## Crystals of space group P-4m2 that contain antimony: density, volume per atom and band gap

For 10 crystals of space group P-4m2 that contain antimony the calculated density, volume per atom and band gap are given below. The calculations used r2SCAN+D3(BJ) and were run in VASP.

| crystal | density (g/cm³) | volume per atom (Å³) | band gap (eV) |
|---|---|---|---|
| Al2SbP | 3.53 | 24.337 | 0.9 |
| AlGa3Sb4 | 5.25 | 28.616 | 0.7 |
| InBSb2 | 5.99 | 25.587 | 0.0 |
| Al2SbAs | 4.05 | 25.715 | 1.1 |
| Al3GaSb2P2 | 3.92 | 24.171 | 1.0 |
| B2SbAs | 5.78 | 15.675 | 0.9 |
| In2SbAs | 5.65 | 31.340 | 0.0 |
| GaAlSb2 | 4.91 | 28.788 | 0.8 |
| InAlSb2 | 5.04 | 31.732 | 1.0 |
| Ga2SbAs | 5.50 | 25.369 | 0.3 |

Broadly, a larger band gap comes with a lower density in this table, although the pattern is not strict. For B2SbAs and AlGa3Sb4 the order is different: B2SbAs has the larger band gap (0.9 eV versus 0.7 eV), while its density (5.78 g/cm³) is higher than that of AlGa3Sb4 (5.25 g/cm³). Al2SbAs and Al2SbP form another exception: Al2SbAs has the larger band gap (1.1 eV against 0.9 eV), yet its density, 4.05 g/cm³, is higher than the 3.53 g/cm³ of Al2SbP. For B2SbAs 0.9 eV, Al2SbAs 1.1 eV, Ga2SbAs 0.3 eV, In2SbAs 0.0 eV, only one element changes, moving down a group, but the band gap does not follow a single direction.